Calculations with PBEsol, performed in the unnamed plane-wave code, provide the change in volume per atom and maximum gap near the Fermi level of the 17 tellurium-doped crystals tabulated below.

| crystal | crystal structure | defect | change in volume (%) | max. gap near the Fermi level (eV) |
|---|---|---|---|---|
| Bi2SeO2 | I4/mmm | Te-doped, cell of 25 atoms | 1.913 | 0.299 |
| Mg2C | antifluorite | Te-doped, cell of 48 atoms | 4.185 | 0.460 |
| ThSeO | P4/nmm | Te-doped, cell of 24 atoms | 1.857 | 0.490 |
| B3Sb2P | P3m1 | Te-doped, +1% biaxial strain in the (0001) plane, cell of 24 atoms | −0.420 | 0.509 |
| GeO2 | rutile | Te-doped, cell of 24 atoms | 6.837 | 0.615 |
| NaCrSe2 | R-3m | Te-doped, cell of 28 atoms | 1.815 | 0.711 |
| SnO2 | P4_2/mnm | Te-doped, cell of 24 atoms | 2.393 | 0.857 |
| SrTiO3 | I4/mcm | Te-doped, cell of 40 atoms | 3.052 | 0.906 |
| Ga3InP4 | Amm2 | Te-doped, cell of 32 atoms | 3.084 | 1.004 |
| Hf3N4 | I-43d | Te-doped, cell of 56 atoms | 0.900 | 1.135 |
| Al2InAsP2 | P3m1 | Te-doped, cell of 54 atoms | 1.003 | 1.274 |
| AlAs | wurtzite | Te-doped, cell of 48 atoms | 1.110 | 1.551 |
| GeS2 | I-42d | Te-doped, cell of 48 atoms | 1.624 | 1.774 |
| Cs3RbI2Br2 | R-3m | Te-doped, cell of 32 atoms | 0.039 | 2.844 |
| Cs3Rb3IBr2Cl3 | Cmm2 | Te-doped, cell of 36 atoms | 1.015 | 2.879 |
| CaF2 | fluorite | Te-doped, cell of 24 atoms | 4.914 | 3.107 |
| ZrO2 | P4_2/nmc | Te-doped, cell of 24 atoms | 2.197 | 3.197 |

Within this set, the change in volume per atom shows no evident dependence on the maximum gap near the Fermi level. Taken as a group, the 3 crystals that contain selenium have a mean maximum gap near the Fermi level of 0.500 eV, against 1.579 eV for the rest of the table.